### Calculated maximum zone-centre phonon frequency without LO shift, electron mean free path at 300 K and density of states at the Fermi level of crystals that contain silicon

Below are calculated maximum zone-centre phonon frequency without LO shift, electron mean free path at 300 K and density of states at the Fermi level for 6 crystals that contain silicon. The method throughout is r2SCAN, and the code is the unnamed code.

```json
[
  {"crystal": "TaSiC2", "structure": "P6_3mc", "max. phonon at Γ, no LO shift (cm⁻¹)": 721.71, "electron mean free path at 300 K (nm)": 4.2, "DOS at the Fermi level (states/eV per atom)": 0.323},
  {"crystal": "MoSi2", "structure": "I4/mmm", "max. phonon at Γ, no LO shift (cm⁻¹)": 442.16, "electron mean free path at 300 K (nm)": 42.5, "DOS at the Fermi level (states/eV per atom)": 0.071},
  {"crystal": "Ta2Si", "structure": "I4/mcm", "max. phonon at Γ, no LO shift (cm⁻¹)": 436.53, "electron mean free path at 300 K (nm)": 5.2, "DOS at the Fermi level (states/eV per atom)": 0.463},
  {"crystal": "NiPtSi2", "structure": "Pmc2_1", "max. phonon at Γ, no LO shift (cm⁻¹)": 409.95, "electron mean free path at 300 K (nm)": 10.6, "DOS at the Fermi level (states/eV per atom)": 0.214},
  {"crystal": "WSiGe", "structure": "I4mm", "max. phonon at Γ, no LO shift (cm⁻¹)": 373.64, "electron mean free path at 300 K (nm)": 38.0, "DOS at the Fermi level (states/eV per atom)": 0.077},
  {"crystal": "NiSi2", "structure": "fluorite", "max. phonon at Γ, no LO shift (cm⁻¹)": 334.10, "electron mean free path at 300 K (nm)": 14.3, "DOS at the Fermi level (states/eV per atom)": 0.268}
]
```

Of all the entries, MoSi2 has the longest electron mean free path at 300 K, at 42.5 nm, and TaSiC2 has the shortest, at 4.2 nm. Crystals with a higher density of states at the Fermi level tend to have a shorter electron mean free path at 300 K, though this is a tendency and not a strict rule. An exception to watch for is Ta2Si. Its density of states at the Fermi level of 0.463 states/eV per atom is above the 0.323 states/eV per atom of TaSiC2, and still its electron mean free path at 300 K (5.2 nm) is longer than that of TaSiC2 (4.2 nm).